Crystals that contain magnesium compared by volume per atom and density

The table below gives the calculated volume per atom and density of 21 crystals that contain magnesium, obtained with PBEsol in VASP. Unlike the other columns, the mean atomic mass comes straight from the formula rather than from the calculations.

```
crystal                    mean atomic mass (u)  volume per atom (Å³)  density (g/cm³)
KMgI3 (cubic perovskite)                     89                  38.0              3.9
MgI2 (CdI2 type)                             93                  34.6              4.5
KMgBr3 (cubic perovskite)                    61                  29.3              3.4
SrMg3 (P-6m2)                                40                  28.8              2.3
MgSe (P6_3mc)                                52                  26.2              3.3
MgS (P6_3mc)                                 28                  22.5              2.1
Mg3ZnS4 (I-42m)                              33                  21.7              2.6
Mg2GeSe3 (P-3m1)                             60                  20.9              4.7
MgSi (Pnma)                                  26                  19.1              2.3
MgS (CsCl type)                              28                  17.0              2.7
Mg3PbO (Pm-3m)                               59                  16.7              5.9
MgO (Pm-3n)                                  20                  14.5              2.3
Mg2NCl (P-3m1)                               25                  14.4              2.8
MgZn3O4 (Cm)                                 36                  11.8              5.0
NaMgF3 (cubic perovskite)                    21                  11.8              2.9
MgO (wurtzite)                               20                  11.8              2.8
MgH2 (CdI2 type)                              9                  11.3              1.3
MgF2 (rutile)                                21                  10.9              3.2
MgO (WC type)                                20                   9.7              3.5
MgZn2O3 (P-3m1)                              34                   9.6              5.9
MgAgH3 (Cmcm)                                27                   9.6              4.7
```

The 6 crystals that contain oxygen have a mean volume per atom of 12.3 Å³, against 21.1 Å³ for the rest. On the whole, the volume per atom is larger where the mean atomic mass is higher. Compare MgZn2O3 and MgO (Pm-3n): 34 u against 20 u for the mean atomic mass, but 9.6 Å³ against 14.5 Å³ for the volume per atom, so the volume per atom of MgZn2O3 is smaller despite its higher mean atomic mass. The tendency also fails for MgZn3O4 and MgSi, where MgZn3O4 has the higher mean atomic mass, at 36 u against 26 u, while its volume per atom of 11.8 Å³ is smaller than the 19.1 Å³ of MgSi.